Listed are 12 crystals that contain niobium with their Poisson's ratio, basal-plane Drude plasma energy and transverse speed of sound, all calculated with PBEsol as implemented in the unnamed plane-wave code.

```
crystal    structure  Poisson's ratio  basal-plane Drude plasma energy (eV)  transverse speed of sound (km/s)
NbVBC            R3m            0.245                                 4.245                               5.1
Nb2WCN2         P3m1            0.228                                 2.276                               4.7
TaNb2CN2       P-6m2            0.238                                 4.708                               4.5
HfNbC2         P-3m1            0.248                                 4.854                               3.9
NbAlRh2       P4/mmm            0.287                                 6.175                               3.5
Ta2NbVC2        P3m1            0.289                                 2.484                               3.3
Ti2NbRu3      P4/mmm            0.317                                 4.631                               3.3
Ta2Nb2CN        P3m1            0.291                                 4.785                               3.3
NbMo2         P4/mmm            0.322                                 7.870                               3.2
TiTaNbRu3       P4mm            0.332                                 4.792                               2.8
NbVMo           I4mm            0.399                                 7.096                               2.3
TaNb          P4/mmm            0.385                                 8.156                               1.9
```

As a rule, though not strictly, the transverse speed of sound falls as the basal-plane Drude plasma energy rises in this table. The tendency does not hold for TaNb2CN2 and Ta2NbVC2. With a higher basal-plane Drude plasma energy (4.708 eV against 2.484 eV), TaNb2CN2 still has a higher transverse speed of sound (4.5 km/s against 3.3 km/s).

The calculations cover crystals that may never have been made. They do not show which of them can be prepared.